Calculations with MACE-MPA-0 in MACE gave the Young's modulus, formation energy, transverse speed of sound and longitudinal speed of sound listed here for 13 crystals of space group Cmcm.

| crystal | Young's modulus (GPa) | formation energy (eV/atom) | transverse speed of sound (km/s) | longitudinal speed of sound (km/s) |
|---|---|---|---|---|
| YSc2N3 | 342.73 | -1.827 | 5.5 | 8.87 |
| ZrAl2O5 | 187.71 | -3.237 | 4.2 | 7.86 |
| BaCaZr2O6 | 199.24 | -3.354 | 3.9 | 6.94 |
| SrTi2PbO6 | 222.25 | -2.871 | 3.6 | 6.68 |
| YMgGe | 105.49 | -0.590 | 3.1 | 5.11 |
| MgTeO4 | 83.88 | -1.640 | 2.8 | 4.76 |
| CdSn2O5 | 96.64 | -1.617 | 2.4 | 5.38 |
| CeNO4 | 51.37 | -1.820 | 2.4 | 4.61 |
| Li2AgBi | 37.75 | -0.320 | 1.5 | 2.78 |
| K2AgBi | 23.40 | -0.344 | 1.4 | 2.62 |
| RbCaYTe3 | 19.07 | -1.339 | 1.3 | 2.42 |
| CsCaI3 | 16.91 | -1.766 | 1.3 | 2.35 |
| ThAu | 43.14 | -0.614 | 1.1 | 2.82 |

At -0.320 eV/atom, the formation energy of Li2AgBi is the highest in the table. The lowest is that of BaCaZr2O6, at -3.354 eV/atom. The transverse speed of sound and the formation energy tend to move in opposite directions: a higher transverse speed of sound usually goes with a lower formation energy.

Compare YMgGe and CsCaI3: the transverse speed of sound is 3.1 km/s for YMgGe and 1.3 km/s for CsCaI3, while the formation energy is -0.590 eV/atom and -1.766 eV/atom. So the crystal with the higher transverse speed of sound here has the higher formation energy. The mean formation energy is -2.423 eV/atom for the 6 crystals that contain oxygen and -0.971 eV/atom for the others.